Here we collect calculated values of the longitudinal speed of sound and lattice parameter a for 8 crystals of space group P-43m. Every value comes from PBEsol+D3(BJ) calculations run in VASP.

```
crystal   longitudinal speed of sound (km/s)  a (Å)
ZnCd3Te4                                3.40  6.307
In4SbAs3                                3.88  6.136
ZnCd3Se4                                3.78  5.913
Al4SbAs3                                5.48  5.750
Ga4SbAs3                                4.72  5.718
ZnCd3S4                                 4.47  5.658
Al4As3P                                 6.23  5.579
Al4AsP3                                 7.25  5.477
```

For the longitudinal speed of sound, the extremes are Al4AsP3 (7.25 km/s) and ZnCd3Te4 (3.40 km/s), the former being the highest and the latter the lowest. As a general trend, a crystal with a higher longitudinal speed of sound tends to have a smaller lattice parameter a. The trend does not hold for Al4SbAs3 and ZnCd3S4. Although the longitudinal speed of sound of Al4SbAs3 is higher (5.48 km/s against 4.47 km/s), its lattice parameter a of 5.750 Å is larger than the 5.658 Å of ZnCd3S4. Down the group, the longitudinal speed of sound falls steadily: ZnCd3S4 4.47 km/s, ZnCd3Se4 3.78 km/s, ZnCd3Te4 3.40 km/s. Of the crystals in the table, 3 contain aluminium. Their longitudinal speed of sound averages 6.32 km/s, against 4.05 km/s for the others.